PBE calculations in the unnamed code supply the band gap, electronic permittivity and mean nearest-neighbour distance for the 9 crystals that contain germanium of this table.

| crystal | band gap (eV) | electronic relative permittivity | mean nearest-neighbour distance (Å) |
|---|---|---|---|
| Si9Ge3N16 (P1) | 3.73 | 4.5 | 1.752 |
| Si5GeN8 (Pm) | 3.90 | 4.4 | 1.750 |
| Si3Ge3N8 (Pm) | 3.05 | 4.7 | 1.772 |
| GeF2 (Pnma) | 3.84 | 2.8 | 1.951 |
| Zn2SiGeN4 (P2_1) | 2.23 | 5.4 | 1.837 |
| Zn4Si3GeN8 (P1) | 2.59 | 5.2 | 1.826 |
| Si3Ge3N8 (R-3m) | 1.66 | 6.1 | 1.850 |
| HfSi4GeN8 (Pm) | 2.68 | 5.0 | 1.771 |
| ZnGeN2 (Pna2_1) | 1.66 | 6.2 | 1.920 |

The band gap mostly falls as the electronic permittivity rises across the table. One exception is Si5GeN8. It has a higher electronic permittivity than GeF2, 4.4 against 2.8, but a larger band gap, 3.90 eV against 3.84 eV. The electronic permittivity ranges from 2.8 for GeF2 to 6.2 for ZnGeN2.